This table gives the lattice parameter a and density of states near the Fermi level of 6 crystals of space group I4/mmm that contain silicon. The figures were calculated, using r2SCAN+rVV10 within VASP 6.6.1.

| crystal | a (Å) | DOS within 0.2 eV of the Fermi level (states/eV per atom) |
|---|---|---|
| WSi2 | 3.209 | 0.07 |
| CoNi2Si6 | 3.767 | 0.13 |
| TaSi2 | 3.264 | 0.26 |
| SiGe2 | 3.220 | 0.39 |
| ZrPd2Si2 | 3.924 | 0.49 |
| ZrFe2Si2 | 3.841 | 0.56 |

There is a tendency, rather than a strict rule, for a higher density of states near the Fermi level to accompany a larger lattice parameter a. One case running against this is SiGe2, whose density of states near the Fermi level (0.39 states/eV per atom) exceeds that of CoNi2Si6 (0.13 states/eV per atom) while its lattice parameter a (3.220 Å) is smaller than that of CoNi2Si6 (3.767 Å). For the lattice parameter a, the extremes are ZrPd2Si2 (3.924 Å) and WSi2 (3.209 Å), the former being the largest and the latter the smallest.